Calculated mean nearest-neighbour distance and elastic constant C11 of crystals that contain gold

Listed below are 7 crystals that contain gold with their mean nearest-neighbour distance and elastic constant C11. All values were calculated with AM05, using SIESTA.

```
crystal   structure  mean nearest-neighbour distance (Å)  C11 (GPa)
Fe3Au    Cu3Au type                                2.623        232
Au2Se         Pn-3m                                2.426         53
YAu       CsCl type                                3.060        151
Al5AuS8       F-43m                                2.354        121
Ni3Au    Cu3Au type                                2.569        257
CsAu      CsCl type                                3.636         21
LuAu      CsCl type                                3.012        163
```

Of the crystals listed, CsAu has the largest mean nearest-neighbour distance (3.636 Å). The smallest belongs to Al5AuS8 (2.354 Å). The elastic constant C11 and the mean nearest-neighbour distance appear unrelated across this table.